The following values of density of states near the Fermi level and change in volume per atom were obtained from r2SCAN calculations in the unnamed code for 13 point defects in crystals that contain carbon.

| crystal | crystal structure | defect | DOS within 0.4 eV of the Fermi level (states/eV per atom) | change in volume (%) |
|---|---|---|---|---|
| TiAlMo2C2 | P6_3/mmc | 25% V | 0.428 | −1.52 |
| TaSi4C5 | P3m1 | Ga-doped, cell of 40 atoms | 0.075 | −0.92 |
| Ta2Nb4C3 | Cm | W-doped, cell of 27 atoms | 0.330 | −0.78 |
| TaC | rock salt | Re-doped, cell of 32 atoms | 0.313 | −0.62 |
| Ti2C | R-3m | F-doped, cell of 36 atoms | 0.691 | −0.16 |
| Ta2GaC | P6_3/mmc | Ge-doped, cell of 32 atoms | 0.353 | 0.00 |
| V2GaC | P6_3/mmc | Al-doped, cell of 32 atoms | 0.557 | 0.03 |
| Si2Ge3C | P3m1 | Ga-doped, cell of 54 atoms | 0.070 | 0.04 |
| VSiC2 | P3m1 | Ga-doped, cell of 48 atoms | 0.362 | 0.73 |
| Si3Ge3SnC | Pmm2 | B-doped, cell of 32 atoms | 0.095 | 0.76 |
| Ta2CN | Cmc2_1 | B-doped, cell of 32 atoms | 0.568 | 1.17 |
| Zr2Al4C5 | R-3m | B-doped, cell of 33 atoms | 0.203 | 1.38 |
| Nb2C | CdI2 type | Ge-doped, cell of 27 atoms | 0.477 | 3.66 |

The density of states near the Fermi level and the change in volume per atom show no clear relation in this table. The largest change in volume per atom in the table belongs to Ge-doped Nb2C, at 3.66 %, and the smallest to TiAlMo2C2 with 25% V, at −1.52 %.